The change in volume per atom, maximum gap near the Fermi level and distance to the site's neighbours shown below were not measured but calculated, with PBE in SIESTA 5.4.2, for 10 point defects in crystals that contain magnesium.

| crystal | crystal structure | defect | change in volume (%) | max. gap near the Fermi level (eV) | mean distance to neighbours (Å) |
|---|---|---|---|---|---|
| Mg2Zn3CdS6 | P3m1 | 16.7% P | 0.4 | 1.165 | 2.423 |
| MgZn4Se2S3 | R3m | 16.7% Cl | 3.6 | 0.522 | 2.734 |
| BaMg2Bi2 | P-3m1 | 8.33% Sn | −0.3 | 0.437 | 2.926 |
| MgCd4Se4S | Imm2 | 12.5% As | −0.1 | 0.696 | 2.648 |
| Mg2SiSnN4 | I-4 | 25% S | 18.6 | 0.726 | 2.334 |
| SrMg2Bi2 | P-3m1 | 16.7% Sn | −0.7 | 0.462 | 2.915 |
| MgZnSe2 | P6_3mc | 25% Cu | −1.0 | 0.850 | 2.470 |
| Mg2VBr6 | P-31m | 5.56% Se | −0.6 | 0.585 | 2.571 |
| NaLaMg4Bi4 | P2/m | 6.25% Te | 0.0 | 0.554 | 3.198 |
| MgCd2S3 | Pmn2_1 | 8.33% Sb | 2.7 | 0.695 | 2.787 |

Of all the crystals listed, Mg2SiSnN4 with 25% S has the largest change in volume per atom (18.6 %) and MgZnSe2 with 25% Cu the smallest (−1.0 %). The change in volume per atom and the distance to the site's neighbours do not seem to follow each other in any clear way for the crystals listed.